Crystals of space group I-4: calculated density, elastic constant C13 and elastic constant C44

Calculations with SevenNet-0 in SevenNet 0.13.0 yielded the density, elastic constant C13 and elastic constant C44 of 12 crystals of space group I-4, which are listed below.

\begin{tabular}{lrrr}
\hline
crystal & density (g/cm³) & C13 (GPa) & C44 (GPa) \\
\hline
SnSiO4 & 3.1 & 14 & 16 \\
AlGaCdS4 & 3.4 & 29 & 28 \\
ZnAlGaSe4 & 4.5 & 29 & 28 \\
Li2ZnSnS4 & 3.1 & 31 & 25 \\
Mg2SiSnSb4 & 4.2 & 34 & 12 \\
ZnAgAsO4 & 4.8 & 37 & 22 \\
LiPbBO4 & 5.6 & 44 & 31 \\
WPb2TeO8 & 7.5 & 49 & 17 \\
Ce2NbVO8 & 5.8 & 70 & 17 \\
La2NbVO8 & 5.4 & 79 & 33 \\
YTaSiGeO8 & 6.5 & 112 & 39 \\
HfNbSi2O8 & 6.4 & 149 & 78 \\
\hline
\end{tabular}

Those 3 crystals that contain tin show a mean density of 3.5 g/cm³, whereas the others show 5.5 g/cm³. Crystals with a higher density tend to have a higher elastic constant C13 as well. An exception is WPb2TeO8: its density (7.5 g/cm³) is higher than that of La2NbVO8 (5.4 g/cm³), yet its elastic constant C13 (49 GPa) is lower than that of La2NbVO8 (79 GPa).